### Crystals of four elements: minimum direct gap, volume per atom and effective electron mass

Listed below are 10 crystals of four elements with their minimum direct gap, volume per atom and effective electron mass. These are calculated values, obtained with PBE in VASP.

| crystal | structure | minimum direct gap (eV) | volume per atom (Å³) | electron mass (mₑ) |
|---|---|---|---|---|
| YGa2InO6 | P-3m1 | 2.001 | 12.370 | 0.284 |
| Cd3Br2Cl2F2 | Fmmm | 2.156 | 29.930 | 0.302 |
| CsLuTi2O6 | Amm2 | 3.302 | 13.582 | 1.374 |
| Na2LiAg2F5 | Imm2 | 1.369 | 13.466 | 0.522 |
| LaAl2AsO6 | R32 | 1.203 | 10.670 | 0.352 |
| Hf2TiSiO8 | I-4m2 | 3.669 | 11.652 | 1.711 |
| La2GePbO6 | I4/m | 2.036 | 14.635 | 1.323 |
| Si2GePbO8 | Pm | 0.735 | 9.968 | 0.314 |
| CsPH2O4 | P2_1/m | 5.214 | 15.355 | 0.484 |
| Li2TaCo3O8 | R-3m | 0.917 | 9.900 | 1.174 |

The volume per atom and the minimum direct gap tend to rise together: crystals with a larger volume per atom mostly show a larger minimum direct gap. This does not hold for La2GePbO6 and Hf2TiSiO8. The volume per atom of La2GePbO6 is larger, at 14.635 Å³ against 11.652 Å³, but its minimum direct gap is smaller, at 2.036 eV against 3.669 eV.